In this section I turn to 15 crystals of the NiAs type. Their entropy at 298 K, lattice parameter a and basal-plane thermal expansion coefficient at 300 K, as listed below, come from calculations with PET-OMAD-S that I carried out in UPET.

```
crystal,entropy at 298 K (J/(K·mol of atoms)),a (Å),basal-plane thermal expansion coefficient at 300 K (×10⁻⁶/K)
AlAg,34.9,2.903,4.3
InAs,45.0,3.948,21.2
PtPb,49.7,4.302,27.9
GaAs,43.2,3.736,2.6
VAs,26.1,3.227,15.3
RhTe,40.4,4.029,14.6
TiO,16.2,2.734,15.7
CoBi,38.1,3.973,19.0
CoSb,32.7,3.831,6.2
NbC,16.8,3.075,6.6
PtSn,41.6,4.121,12.6
NiSb,35.0,3.916,14.7
TaN,19.4,2.899,9.9
NbN,16.2,2.960,8.8
MoP,24.0,3.156,16.3
```

I find that entropy at 298 K and lattice parameter a tend to rise together: where the entropy at 298 K is higher, the lattice parameter a is usually larger as well. I note an exception in AlAg and MoP. Although AlAg has a higher entropy at 298 K (34.9 J/(K·mol of atoms)) than MoP (24.0 J/(K·mol of atoms)), its lattice parameter a of 2.903 Å is smaller than the 3.156 Å found for MoP.